# Table of hydrogen interstitials in crystals that contain oxygen with their maximum gap near the Fermi level, maximum shift of a host atom and defect formation energy

Below you'll find maximum gap near the Fermi level, maximum shift of a host atom and defect formation energy for 6 hydrogen interstitials in crystals that contain oxygen. These are calculated values (LDA, run in the unnamed plane-wave code).

| crystal | crystal structure | defect | max. gap near the Fermi level (eV) | max. shift of a host atom (Å) | defect formation energy (eV) |
|---|---|---|---|---|---|
| MgSiO3 | R-3 | H interstitial, cell of 41 atoms | 5.63 | 0.6 | 4.6 |
| TiO2 | P4_2/mnm | H interstitial, cell of 25 atoms | 2.21 | 0.3 | 0.0 |
| BaSrTiSnO6 | Pmm2 | H interstitial, cell of 31 atoms | 3.09 | 0.2 | 1.3 |
| SiO2 | P4_2/mnm | H interstitial, cell of 25 atoms | 5.93 | 0.2 | 5.7 |
| YAl3O6 | R3 | H interstitial, cell of 41 atoms | 2.88 | 0.1 | 3.2 |
| Y2O3 | R-3c | H interstitial, cell of 31 atoms | 2.28 | 0.1 | 2.1 |

Crystals with a larger maximum gap near the Fermi level mostly have a higher defect formation energy as well, though not in every case. A case that breaks the pattern is the H interstitial in BaSrTiSnO6. Its maximum gap near the Fermi level is larger than that of the H interstitial in YAl3O6 (3.09 eV vs. 2.88 eV), and still its defect formation energy is lower, 1.3 eV against 3.2 eV for the H interstitial in YAl3O6. The largest maximum gap near the Fermi level here belongs to the H interstitial in SiO2, at 5.93 eV. The smallest maximum gap near the Fermi level belongs to the H interstitial in TiO2, at 2.21 eV. These are neutral defects, with energies given for atom exchange with the pure elements.